Calculated maximum shift of a host atom and maximum gap near the Fermi level of 9 point defects in crystals that contain magnesium. Method PBEsol, program VASP.

```
crystal     crystal structure                                                                  defect  max. shift of a host atom (Å)  max. gap near the Fermi level (eV)
MgAl2O4                  Imma                     O vacancy (next to 3 Al and 1 Mg), cell of 27 atoms                           0.10                                2.32
MgZnO2                   R-3m     O vacancy, −3% biaxial strain in the (0001) plane, cell of 27 atoms                           0.23                                2.67
LaMg2Te3F               P-6m2  La vacancy, +1.6% biaxial strain in the (0001) plane, cell of 27 atoms                           0.34                                1.56
MgAl2Se2S2             I4_1md                                       Se interstitial, cell of 29 atoms                           0.88                                0.97
MgSn2Br6                P-31m                                     Mg-on-Sn antisite, cell of 27 atoms                           0.25                                1.83
MgCdHgS3                 P3m1                                        H interstitial, cell of 25 atoms                           0.67                                0.70
Mg2SiSnN4                 I-4                       Si-on-Mg antisite (site 2 of 2), cell of 40 atoms                           0.29                                1.71
MgZnCdO3               Cmc2_1                                     Zn-on-Cd antisite, cell of 24 atoms                           0.23                                0.97
MgZn2O3                 I-4m2                                        H interstitial, cell of 31 atoms                           0.63                                1.27
```

Maximum shift of a host atom tends to fall as maximum gap near the Fermi level rises in this table. The La vacancy in LaMg2Te3F and the Zn-on-Cd antisite in MgZnCdO3 go against this. The La vacancy in LaMg2Te3F has the larger maximum gap near the Fermi level (1.56 eV against 0.97 eV) but a larger maximum shift of a host atom (0.34 Å against 0.23 Å). Of all entries, the O vacancy in MgZnO2 has the largest maximum gap near the Fermi level and the H interstitial in MgCdHgS3 the smallest maximum gap near the Fermi level, with 2.67 eV and 0.70 eV.